Results for films that contain antimony: surface energy and mean nearest-neighbour distance

Calculations were carried out with UPET 0.3.1 at the PET-OMat-S level for 11 films that contain antimony. The surface energy and mean nearest-neighbour distance obtained are listed below.

```
crystal         crystal structure    film  surface energy (J/m²)  mean nearest-neighbour distance (Å)
B3Sb2As(100)                 Imm2   3.6 Å                  0.975                               2.0649
TaFeSb(110)          half-Heusler   8.3 Å                  1.848                               2.4737
Al2SbAs(11-20)               P3m1   4.2 Å                  0.451                               2.4777
Al3SbAs2(010)                Imm2   6.2 Å                  0.717                               2.5098
CdNiSb4(001)               P2_1/c   6.6 Å                  0.290                               2.5828
Ni2PdSb4(001)                C2/m  10.6 Å                  0.428                               2.5831
In3SbP2(010)                 Imm2  12.9 Å                  0.564                               2.6199
GaAlSb2(11-20)                R3m   6.6 Å                  0.509                               2.6845
In3Sb2As(100)                Imm2   4.6 Å                  0.313                               2.7078
In2SbAs(100)               Pmn2_1   6.8 Å                  0.403                               2.7228
GaSb(100)                   I-4m2  11.1 Å                  0.211                               2.8785
```

The surface energy and the mean nearest-neighbour distance are found to change in opposite directions in most cases. Not every pair fits. For GaAlSb2(11-20) the surface energy is 0.509 J/m² and the mean nearest-neighbour distance is 2.6845 Å. For CdNiSb4(001) they are 0.290 J/m² and 2.5828 Å. The mean nearest-neighbour distance of GaAlSb2(11-20) is larger, although its surface energy is higher. An exception is likewise recorded for In3SbP2(010) relative to Al2SbAs(11-20). The higher surface energy belongs to In3SbP2(010), at 0.564 J/m² against 0.451 J/m², yet a mean nearest-neighbour distance of 2.6199 Å is obtained for In3SbP2(010), which is larger than the 2.4777 Å of Al2SbAs(11-20). Of all entries, TaFeSb(110) has the highest surface energy and GaSb(100) the lowest, with 1.848 J/m² and 0.211 J/m² respectively.